Calculated distance to the site's neighbours and change in volume per atom of point defects in crystals that contain zirconium

For 10 point defects in crystals that contain zirconium, the distance to the site's neighbours and change in volume per atom were calculated in UPET at the PET-OMat-S+D3(BJ) level and are listed below.

```json
[
  {"crystal": "ZrNCl", "crystal structure": "R-3m", "defect": "S-doped, cell of 24 atoms", "mean distance to neighbours (Å)": 2.8263, "change in volume (%)": 0.1},
  {"crystal": "ZrSnS4", "crystal structure": "P3m1", "defect": "I-doped, cell of 36 atoms", "mean distance to neighbours (Å)": 3.0117, "change in volume (%)": 1.9},
  {"crystal": "Zr2Sn2SeS7", "crystal structure": "P3m1", "defect": "3.57% Br", "mean distance to neighbours (Å)": 2.7965, "change in volume (%)": 0.3},
  {"crystal": "ZrHfTiS6", "crystal structure": "P3m1", "defect": "P-doped, cell of 36 atoms", "mean distance to neighbours (Å)": 2.5655, "change in volume (%)": -0.3},
  {"crystal": "ZrWN2", "crystal structure": "P-6", "defect": "Hf-doped, cell of 36 atoms", "mean distance to neighbours (Å)": 2.0945, "change in volume (%)": -0.1},
  {"crystal": "Zr2HfS6", "crystal structure": "C2/m", "defect": "16.7% Sb", "mean distance to neighbours (Å)": 2.6012, "change in volume (%)": 1.2},
  {"crystal": "ZrSnSe3S", "crystal structure": "Cm", "defect": "Hf-doped, cell of 36 atoms", "mean distance to neighbours (Å)": 2.6326, "change in volume (%)": 0.0},
  {"crystal": "ZrSeS", "crystal structure": "C2/m", "defect": "25% N", "mean distance to neighbours (Å)": 2.0682, "change in volume (%)": -2.7},
  {"crystal": "ZrSnSe2S2", "crystal structure": "P3m1", "defect": "As-doped, cell of 24 atoms", "mean distance to neighbours (Å)": 2.6881, "change in volume (%)": 0.6},
  {"crystal": "ZrHfSe2S2", "crystal structure": "P3m1", "defect": "25% In, +2.4% biaxial strain in the (0001) plane", "mean distance to neighbours (Å)": 2.7063, "change in volume (%)": 0.3}
]
```

Of all entries, I-doped ZrSnS4 has the largest distance to the site's neighbours at 3.0117 Å, while ZrSeS with 25% N has the smallest at 2.0682 Å. Where change in volume per atom is larger, distance to the site's neighbours is usually larger too. Compare Zr2HfS6 with 16.7% Sb with S-doped ZrNCl. The change in volume per atom of Zr2HfS6 with 16.7% Sb is larger (1.2 % against 0.1 %), yet its distance to the site's neighbours (2.6012 Å) is smaller than that of S-doped ZrNCl (2.8263 Å). For the 4 entries that contain tin, the mean distance to the site's neighbours comes to 2.7822 Å. For the rest it is 2.4770 Å.